**Point defects in crystals that contain hafnium: outward shift of the neighbours, maximum shift of a host atom and defect formation energy**

Each of the 8 point defects in crystals that contain hafnium below appears with its outward shift of the neighbours, maximum shift of a host atom and defect formation energy, computed with MACE-MPA-0 in MACE.

| crystal | crystal structure | defect | mean outward shift of neighbours (Å) | max. shift of a host atom (Å) | defect formation energy (eV) |
|---|---|---|---|---|---|
| MgHf3N4 | Pm-3m | Mg vacancy, cell of 31 atoms | 0.08 | 0.1 | 1.4 |
| HfTiSi4 | P2_1/m | Hf-on-Ti antisite, cell of 24 atoms | 0.04 | 0.1 | 0.0 |
| MgHfO3 | R3c | O vacancy, cell of 39 atoms | 0.08 | 0.1 | 7.1 |
| HfC | zinc blende | Hf vacancy, cell of 31 atoms | 0.47 | 0.5 | 6.6 |
| Hf3As2S3 | P-62m | As-on-S antisite, cell of 24 atoms | 0.07 | 0.1 | 1.8 |
| ZrHfMo4 | F-43m | Mo vacancy, cell of 23 atoms | −0.04 | 0.0 | 2.5 |
| Zr2HfTiO8 | Cmm2 | Ti-on-Zr antisite (site 1 of 2), cell of 24 atoms | −0.09 | 0.2 | 1.1 |
| Hf3GeO8 | P-43m | Hf vacancy, cell of 23 atoms | 0.16 | 0.2 | 16.5 |

- At 16.5 eV, the defect formation energy of the Hf vacancy in Hf3GeO8 is the highest in the table, while the Hf-on-Ti antisite in HfTiSi4 has the lowest, 0.0 eV.
- In general, a larger outward shift of the neighbours goes with a higher defect formation energy in this table, though not in every case.
- This does not hold for the Mg vacancy in MgHf3N4 and the Mo vacancy in ZrHfMo4. The outward shift of the neighbours of the Mg vacancy in MgHf3N4 is larger (0.08 Å against −0.04 Å), while its defect formation energy is lower (1.4 eV against 2.5 eV).
- Split by whether they contain oxygen, the crystals give mean values of defect formation energy of 8.2 eV for the 3 that do and 2.5 eV for those that do not.